Computed Fermi velocity and net spin moment per atom of selected crystals of space group R-3m

For 8 crystals of space group R-3m, the Fermi velocity and net spin moment per atom given here were calculated with PBEsol, using Quantum ESPRESSO. Before these calculations, the structures were relaxed with PBE.

| crystal | mean Fermi velocity (×10⁵ m/s) | net moment per atom (μB) |
|---|---|---|
| NiAg | 3.020 | 0.16 |
| NiPt | 3.222 | 0.51 |
| NiPd | 2.806 | 0.52 |
| CoAg | 3.470 | 0.90 |
| Co2NiIr | 2.782 | 1.17 |
| CoRh | 3.491 | 1.22 |
| FePd | 3.684 | 1.60 |
| FeCo2Ni | 2.612 | 1.63 |

Among these crystals, FeCo2Ni has the largest net spin moment per atom, at 1.63 μB, and NiAg the smallest, at 0.16 μB. In this table, the Fermi velocity and the net spin moment per atom show no clear relation to each other. For the 4 crystals in the table that contain cobalt, the mean net spin moment per atom comes to 1.23 μB. The remaining crystals have a mean of 0.70 μB. A similar Fermi velocity does not mean a similar net spin moment per atom here: NiPd and Co2NiIr have Fermi velocities of 2.806 ×10⁵ m/s and 2.782 ×10⁵ m/s, but net spin moments per atom of 0.52 μB and 1.17 μB.